# Values of distance to the site's neighbours, change in volume per atom, substitution energy and maximum atomic spin moment in molybdenum-doped crystals

The table covers 12 molybdenum-doped crystals. Their distance to the site's neighbours, change in volume per atom, substitution energy and maximum atomic spin moment were obtained from calculations with r2SCAN in VASP.

| crystal | crystal structure | defect | mean distance to neighbours (Å) | change in volume (%) | substitution energy (eV) | max. spin moment of an atom (μB) |
|---|---|---|---|---|---|---|
| AgReO4 | I4_1/a | Mo-doped, cell of 24 atoms | 1.79 | −3.24 | −0.226 | 0.16 |
| VCu3S4 | I-42m | Mo-doped, cell of 32 atoms | 2.25 | 0.74 | 1.309 | 0.61 |
| NbCu3Se4 | P-43m | Mo-doped, cell of 32 atoms | 2.42 | −0.42 | 2.149 | 0.71 |
| CdSb2O6 | P-31m | Mo-doped, cell of 27 atoms | 1.97 | −0.24 | −0.915 | 0.79 |
| LaTaO4 | P2_1/c | Mo-doped, cell of 24 atoms | 1.98 | −0.38 | 4.014 | 0.79 |
| Li2TaSbO6 | R3 | Mo-doped, cell of 40 atoms | 1.97 | −0.34 | 4.291 | 0.80 |
| YNbO4 | P2/c | Mo-doped, cell of 24 atoms | 1.89 | −0.20 | 3.298 | 0.80 |
| GaCuSe2 | I-42d | Mo-doped, cell of 32 atoms | 2.45 | 0.41 | 2.309 | 0.83 |
| VO2 | P4_2/mnm | Mo-doped, cell of 24 atoms | 1.93 | 2.81 | 1.385 | 1.41 |
| TaCo2 | cubic Laves | Mo-doped, cell of 24 atoms | 2.46 | 2.14 | 0.509 | 1.54 |
| VSe | Cmcm | Mo-doped, cell of 32 atoms | 2.65 | −0.22 | 2.483 | 2.49 |
| MgCr5Se8 | F-43m | Mo-doped, cell of 28 atoms | 2.49 | 0.92 | 1.647 | 3.86 |

Mo-doped MgCr5Se8 has the largest maximum atomic spin moment in the table (3.86 μB), and Mo-doped AgReO4 has the smallest maximum atomic spin moment (0.16 μB). A larger maximum atomic spin moment mostly goes with a larger change in volume per atom. The trend does not hold for Mo-doped Li2TaSbO6 compared with Mo-doped VCu3S4. With a maximum atomic spin moment of 0.80 μB against 0.61 μB, Mo-doped Li2TaSbO6 still has the smaller change in volume per atom, −0.34 % against 0.74 %. The 4 crystals that contain selenium have a mean maximum atomic spin moment of 1.97 μB. For the others, the mean is 0.86 μB.

Defect energies are for neutral defects, with atoms exchanged against the pure elements.